**Elastic constant C12, longitudinal speed of sound, Young's modulus and lattice parameter a of crystals with the half-Heusler structure**

This table gathers 10 crystals with the half-Heusler structure and gives the elastic constant C12, longitudinal speed of sound, Young's modulus and lattice parameter a of each, as SevenNet-0 predicts them in SevenNet.

| crystal | C12 (GPa) | longitudinal speed of sound (km/s) | Young's modulus (GPa) | a (Å) |
|---|---|---|---|---|
| ErHgSn | 59.5 | 2.618 | 14 | 6.882 |
| KInRh | 21.8 | 3.494 | 47 | 6.828 |
| KInIr | 21.0 | 3.129 | 55 | 6.823 |
| CaMgGe | 20.4 | 4.915 | 56 | 6.797 |
| ErAgSn | 62.6 | 3.361 | 51 | 6.725 |
| LiMgBi | 30.0 | 2.722 | 18 | 6.609 |
| TiNiSn | 91.5 | 4.885 | 96 | 5.947 |
| HfCoSi | 118.4 | 5.148 | 153 | 5.775 |
| PdPtSi | 155.2 | 4.490 | 113 | 5.739 |
| AlCoNi | 125.2 | 5.692 | 94 | 5.476 |

Crystals with a higher elastic constant C12 mostly have a smaller lattice parameter a. With an elastic constant C12 of 59.5 GPa, ErHgSn outranks CaMgGe at 20.4 GPa. Its lattice parameter a, however, comes out larger: 6.882 Å for ErHgSn against 6.797 Å for CaMgGe. The lattice parameter a ranges from 5.476 Å for AlCoNi up to 6.882 Å for ErHgSn.